# Crystals that contain aluminium: shear modulus and minimum optical phonon frequency

Calculated values of shear modulus and minimum optical phonon frequency for 11 crystals that contain aluminium are collected in the table. The calculations used PET-MAD-S 1.6 in UPET 0.3.1. The mean atomic mass needs no calculation of the crystal, since the formula fixes it.

| crystal | shear modulus (GPa) | mean atomic mass (u) | min. optical phonon at Γ (cm⁻¹) |
|---|---|---|---|
| TiAl4Cu (Cmme) | 23 | 36.56 | 55.5 |
| AlAgTe2 (R-3m) | 24 | 97.51 | 60.0 |
| Al3In3Sb5As (P3m1) | 24 | 92.43 | 25.6 |
| Al2InBSb4 (P3m1) | 29 | 83.33 | 32.3 |
| Al4AsP3 (P-4m2) | 46 | 34.47 | 100.8 |
| AlRu2W (Heusler) | 83 | 103.24 | 133.9 |
| Al2CuRu (Cmmm) | 100 | 54.64 | 104.0 |
| Hf4Al2CN (P-3m1) | 116 | 99.24 | 57.6 |
| Al3Mo4 (P6/mmm) | 125 | 66.39 | 155.7 |
| YScAl2N4 (R3m) | 139 | 30.48 | 140.4 |
| Sc2AlGaN4 (R3m) | 146 | 30.33 | 115.6 |

On the whole, the crystals with a higher minimum optical phonon frequency are also those with a higher shear modulus, with some exceptions. Al4AsP3 runs against this: its minimum optical phonon frequency is higher than that of Hf4Al2CN (100.8 cm⁻¹ against 57.6 cm⁻¹), yet its shear modulus, 46 GPa, is lower than the 116 GPa of Hf4Al2CN. The same kind of exception occurs for Al3Mo4 against Sc2AlGaN4. With 155.7 cm⁻¹, Al3Mo4 has the higher minimum optical phonon frequency of the two (115.6 cm⁻¹ for Sc2AlGaN4), while its shear modulus of 125 GPa is lower than the 146 GPa of Sc2AlGaN4. Taking the 3 crystals that contain nitrogen as one group, their mean shear modulus is 134 GPa, against 57 GPa for the rest. With 146 GPa, Sc2AlGaN4 has the highest shear modulus in the table, while TiAl4Cu has the lowest, 23 GPa.